## Films that contain nickel: work function and maximum atomic spin moment

Listed below are 14 films that contain nickel, each with its work function and maximum atomic spin moment, all calculated with LDA as implemented in Quantum ESPRESSO.

```
crystal           crystal structure                     film  work function (eV)  max. spin moment of an atom (μB)
NiPt(11-20)                    R-3m                    9.3 Å                5.24                             0.886
FeNi2Pt(110)                   Pmmm                    6.2 Å                5.56                             2.894
Fe2Ni(10-10)                      –  10 Å, Fe at the surface                4.61                             2.588
FeNi4(001)                     Immm                    6.1 Å                4.98                             2.477
Ni2CuPt2Ir(001)                   –  12 Å, Ir at the surface                5.86                             0.436
FeNiB2(010)                    Amm2                    5.6 Å                5.10                             1.434
Cd3NiO4(110)                      –  14 Å, Ni at the surface                5.39                             0.345
FeNi3(111)               Cu3Au type                    8.0 Å                5.46                             2.792
Ni6Pt(100)                     C2/m                   14.9 Å                5.09                             0.758
NiPd(10-10)                    R-3m                    3.8 Å                5.30                             0.926
MnNiP(010)                     Pnma                    6.9 Å                5.02                             2.173
CdNiO2(11-20)                  P3m1                    6.5 Å                4.98                             1.376
FeCoNi(100)                    C2/m                    5.9 Å                5.41                             2.076
Li3AlCoNiO6(010)                  –   8 Å, Ni at the surface                5.34                             0.636
```

Within this set, the largest work function belongs to Ni2CuPt2Ir(001) (5.86 eV), while the smallest work function is found for Fe2Ni(10-10) (4.61 eV). In these data, knowledge of the work function gives little indication of the maximum atomic spin moment. A similar work function does not guarantee a similar maximum atomic spin moment: Cd3NiO4(110) and FeCoNi(100), at 5.39 eV and 5.41 eV, have a maximum atomic spin moment of 0.345 μB and 2.076 μB respectively.